The table lists the mean nearest-neighbour distance and effective hole mass of 10 crystals of four elements. All values were calculated with PBE in CP2K.

| crystal | mean nearest-neighbour distance (Å) | hole mass (mₑ) |
|---|---|---|
| ZnCd2SeS2 (Imm2) | 2.4570 | 0.25 |
| Cs2TlPb3I9 (P-3m1) | 3.4295 | 0.15 |
| Zn4Te2SeS (Pmm2) | 2.4964 | 0.20 |
| Ba2ZrTiO6 (P4/mmm) | 2.2108 | 1.24 |
| BaTiFe2O6 (R3) | 2.0227 | 1.93 |
| LuAlGaN3 (Imm2) | 2.0996 | 0.41 |
| Rb2LaLuS4 (C2/m) | 2.9092 | 0.61 |
| RbMgScN2 (P-4m2) | 2.3519 | 1.51 |
| BaCuAgO2 (C2/c) | 2.0637 | 0.88 |
| La2ScTaO7 (Cmmm) | 2.1431 | 1.49 |

Crystals with a larger mean nearest-neighbour distance mostly have a smaller effective hole mass. This is a trend, not a strict rule. RbMgScN2 and LuAlGaN3 go against this trend. The mean nearest-neighbour distance of RbMgScN2 is larger (2.3519 Å against 2.0996 Å). But its effective hole mass is larger (1.51 mₑ against 0.41 mₑ). One more exception is Rb2LaLuS4 compared with ZnCd2SeS2. Its mean nearest-neighbour distance is larger, 2.9092 Å against 2.4570 Å. Its effective hole mass is larger, 0.61 mₑ against 0.25 mₑ.